In this example, SevenNet 0.13.0 and SevenNet-0 were used to calculate the maximum shift of a host atom and defect formation energy for 14 nitrogen vacancies, and the results are collected in the table below.

```
crystal,crystal structure,defect,max. shift of a host atom (Å),defect formation energy (eV)
Zr2Hf3N5,R-3m,"N vacancy (next to 6 Zr), cell of 29 atoms",0.038,2.97
ZrHfN2Cl2,–,"N vacancy (next to 3 Hf and 1 Zr), sheet, cell of 23 atoms",0.148,3.70
HfWN2,P-6m2,"N vacancy (next to 2 Hf and 3 W), cell of 31 atoms",0.480,0.80
ScAl5N6,Cm,"N vacancy (site 2 of 6), cell of 35 atoms",0.133,4.88
Ta2N,P-31m,"N vacancy (site 1 of 2), cell of 26 atoms",0.030,2.86
ScAl2Ga3N6,Cm,"N vacancy (site 1 of 6), cell of 35 atoms",0.402,4.47
ZrN,I4/mmm,"N vacancy, −3% biaxial strain in the (001) plane, cell of 31 atoms",0.035,-0.56
WN,WC type,"N vacancy, cell of 35 atoms",0.108,0.62
HfTi2N3,I4/mmm,"N vacancy (next to 4 Hf and 2 Ti), cell of 29 atoms",0.034,3.38
Sc3AlN4,Cmmm,"N vacancy (next to 1 Al and 5 Sc), cell of 31 atoms",0.255,3.14
TaNbN2,P31m,"N vacancy (next to 3 Nb and 2 Ta), cell of 35 atoms",0.167,2.06
ZnIn6GeN8,P3m1,"N vacancy (site 4 of 4), cell of 31 atoms",0.113,1.41
Sn3N4,Fd-3m,"N vacancy, cell of 27 atoms",0.181,1.29
NbCr2MoN2,P4mm,"N vacancy (next to 1 Cr, 4 Mo and 1 Nb), cell of 23 atoms",0.462,1.12
```

In this set of crystals, the maximum shift of a host atom does not tell us much about the defect formation energy. The two show no clear connection.

A note on the defects: they are neutral, and their energies are for atoms exchanged with the pure elements.